Table of electron affinity, minimum direct gap and ionisation energy for films with (110) faces

The following table collects the calculated electron affinity, minimum direct gap and ionisation energy of 14 films with (110) faces. The calculations were carried out in VASP at the r2SCAN+rVV10 level. Structural relaxation preceded the calculations and was carried out with r2SCAN.

| crystal | crystal structure | film | electron affinity (eV) | minimum direct gap (eV) | ionisation energy (eV) |
|---|---|---|---|---|---|
| BiVO4(110) | I4_1/amd | 5.2 Å | 4.414 | 3.622 | 8.0 |
| PbSe(110) | rock salt | 8.8 Å | 3.450 | 1.442 | 4.8 |
| AlN(110) | zinc blende | 4.6 Å | 3.316 | 2.677 | 5.4 |
| CdSe(110) | zinc blende | 6.5 Å | 4.057 | 1.831 | 5.9 |
| TaC(110) | zinc blende | 6.8 Å | 4.109 | 0.326 | 4.4 |
| HgSe(110) | zinc blende | 17.4 Å | 5.187 | 0.295 | 5.5 |
| BeSnAs2(110) | I-42d | 7.9 Å | 4.523 | 1.116 | 5.2 |
| Mg2SeS(110) | P4/mmm | 5.3 Å | 2.536 | 3.511 | 6.0 |
| Rb2ICl(110) | P4/mmm | 14.6 Å | 1.249 | 4.268 | 5.4 |
| BP(110) | zinc blende | 14.4 Å | 5.125 | 1.623 | 5.7 |
| PbTe(110) | rock salt | 11.4 Å | 4.229 | 0.708 | 4.7 |
| ZnS(110) | zinc blende | 7.6 Å | 3.357 | 2.975 | 6.3 |
| SiGe(110) | zinc blende | 21.8 Å, H-capped | 3.582 | 0.979 | 4.5 |
| MgSiAs2(110) | I-42d | 8.4 Å | 4.300 | 1.111 | 5.4 |

The minimum direct gap and the ionisation energy tend to rise together across the table. An exception is PbSe(110) compared with HgSe(110). Although PbSe(110) has the larger minimum direct gap, 1.442 eV against 0.295 eV, its ionisation energy of 4.8 eV is lower than the 5.5 eV of HgSe(110).